Below are c-axis Drude plasma energy, lattice parameter a, formation energy and basal-plane product of resistivity and mean free path of 7 crystals of space group P3m1. All values come from PBE calculations in Quantum ESPRESSO 7.5.

| crystal | c-axis Drude plasma energy (eV) | a (Å) | formation energy (eV/atom) | basal-plane product of resistivity and mean free path (×10⁻¹⁶ Ω m²) |
|---|---|---|---|---|
| Ti2AlCu | 1.446 | 2.87 | -0.103 | 14.6 |
| Hf2AlCu | 2.554 | 3.10 | -0.033 | 13.4 |
| V2AlCu | 3.520 | 2.67 | 0.038 | 9.6 |
| AlMoN2 | 3.558 | 3.02 | -0.613 | 11.8 |
| FeNi2Pt | 4.056 | 2.64 | -0.007 | 5.7 |
| TaVN | 5.323 | 3.01 | -0.847 | 10.6 |
| TaMoN | 7.032 | 3.09 | -0.458 | 7.3 |

The c-axis Drude plasma energy ranges from 1.446 eV for Ti2AlCu to 7.032 eV for TaMoN. Crystals with a larger basal-plane product of resistivity and mean free path mostly have a lower c-axis Drude plasma energy.

The trend does not hold for AlMoN2 and V2AlCu. With 11.8 ×10⁻¹⁶ Ω m² against 9.6 ×10⁻¹⁶ Ω m², the basal-plane product of resistivity and mean free path of AlMoN2 is larger, while its c-axis Drude plasma energy, 3.558 eV against 3.520 eV, is higher. Of the crystals listed, 4 contain aluminium. Their mean c-axis Drude plasma energy is 2.769 eV, compared with 5.470 eV for the others.